Calculated Poisson's ratio, bulk modulus and longitudinal speed of sound of crystals of space group Amm2

The Poisson's ratio, bulk modulus and longitudinal speed of sound of 15 crystals of space group Amm2 in this table come from PET-MAD-S 1.6 calculations in UPET. Mean atomic masses come from the formulas, not from the calculations.

| crystal | Poisson's ratio | mean atomic mass (u) | bulk modulus (GPa) | longitudinal speed of sound (km/s) |
|---|---|---|---|---|
| CsRbSr2Cl6 | 0.30 | 60.6 | 19.49 | 3.2 |
| GaIn3Sb3As | 0.29 | 106.8 | 46.82 | 3.7 |
| TlSbF8 | 0.35 | 47.8 | 49.57 | 3.5 |
| La2Mg3Cd5 | 0.36 | 91.3 | 51.01 | 3.5 |
| Ge7Pb | 0.28 | 89.5 | 54.36 | 4.0 |
| Sc5ZrVTe2 | 0.26 | 69.1 | 63.69 | 4.7 |
| Al2Ga2SbP3 | 0.26 | 51.0 | 69.02 | 5.7 |
| BaSrSi12 | 0.22 | 40.1 | 70.61 | 6.3 |
| TaVIn2O8 | 0.28 | 49.1 | 81.55 | 4.9 |
| La3GaIn2Pt3 | 0.31 | 144.6 | 82.51 | 3.5 |
| ScVPb2O6 | 0.28 | 60.6 | 82.61 | 4.3 |
| HfTiGe2 | 0.35 | 92.9 | 118.94 | 4.3 |
| WMoSi2Ge2 | 0.17 | 80.2 | 183.85 | 6.4 |
| TaNbVCN2 | 0.26 | 60.8 | 259.00 | 7.0 |
| PtRu2W | 0.26 | 145.3 | 281.05 | 5.5 |

The highest bulk modulus belongs to PtRu2W (281.05 GPa), the lowest to CsRbSr2Cl6 (19.49 GPa). Crystals with a higher bulk modulus mostly have a higher longitudinal speed of sound as well. HfTiGe2 does not fit this trend. Its bulk modulus is higher than that of Al2Ga2SbP3 (118.94 GPa against 69.02 GPa), yet its longitudinal speed of sound is lower (4.3 km/s against 5.7 km/s). La3GaIn2Pt3 and Sc5ZrVTe2 likewise go against the tendency. The bulk modulus of La3GaIn2Pt3 is higher (82.51 GPa against 63.69 GPa), and still its longitudinal speed of sound is lower (3.5 km/s against 4.7 km/s).